## Crystals of space group I4/mmm that contain platinum, calculated net spin moment per atom and bulk modulus

The net spin moment per atom and bulk modulus of 11 crystals of space group I4/mmm that contain platinum were calculated with PBEsol, using the unnamed plane-wave code, and are given in the table.

| crystal | net moment per atom (μB) | bulk modulus (GPa) |
|---|---|---|
| MnCoNi4Pt2Mo8 | 0.1 | 275 |
| MnCo5Pt2 | 1.4 | 214 |
| Co2NiPt5 | 0.8 | 260 |
| Al2NiPt5 | 0.1 | 243 |
| Cr2Pd5Pt | 0.6 | 208 |
| Fe2CoPt5 | 1.2 | 249 |
| MnFe2Pt5 | 1.4 | 230 |
| Al2Ni5Pt | 0.2 | 210 |
| Fe2PdPt5 | 1.1 | 246 |
| Fe2NiPt5 | 1.1 | 248 |
| Co2Ni5Pt | 0.9 | 235 |

Sorting by net spin moment per atom gives no clear trend in bulk modulus.